### Change in volume per atom and distance to the site's neighbours of point defects in crystals that contain gold

The change in volume per atom and distance to the site's neighbours were calculated for 15 point defects in crystals that contain gold. The method is SevenNet-l3i5. The program is SevenNet 0.13.0.

| crystal | crystal structure | defect | change in volume (%) | mean distance to neighbours (Å) |
|---|---|---|---|---|
| GaAuO2 | P6_3/mmc | 12.5% Zn | 0.417 | 2.0959 |
| YAuO2 | P6_3/mmc | H-doped, −1.5% biaxial strain in the (0001) plane, cell of 32 atoms | -1.187 | 2.1857 |
| V2AuPdS4 | P-3m1 | Ta-doped, cell of 32 atoms | 1.869 | 2.4342 |
| Na3AuS2 | R-3c | 12.5% As | 2.716 | 2.4390 |
| InAuTe2 | R3m | Sb-doped, cell of 28 atoms | -0.355 | 2.7274 |
| Au2PdSn3 | R-3c | 16.7% Ga | -2.801 | 2.7283 |
| AuPt7 | Fm-3m | Ni-doped, cell of 32 atoms | -0.898 | 2.7886 |
| MnAu2 | I4/mmm | Ga-doped, cell of 27 atoms | 0.049 | 2.8210 |
| AgAuPt2 | P2/m | 25% Ga | -1.320 | 2.8235 |
| In2AuSn2 | C222 | 8.33% As | -0.765 | 2.8302 |
| ScAuSn | half-Heusler | Sb-doped, cell of 24 atoms | 0.050 | 2.8389 |
| Au5Sn | R32 | V-doped, cell of 24 atoms | -2.569 | 2.8950 |
| Au | fcc | Mn-doped, cell of 27 atoms | -0.760 | 2.9003 |
| Ni4CuAuSn2 | R-3m | Al-doped, cell of 32 atoms | 2.070 | 2.9287 |
| AuSn | NiAs type | Cd-doped, cell of 32 atoms | 0.744 | 2.9692 |

The distance to the site's neighbours ranges from 2.0959 Å for GaAuO2 with 12.5% Zn to 2.9692 Å for Cd-doped AuSn. The distance to the site's neighbours varies without a clear pattern as the change in volume per atom changes.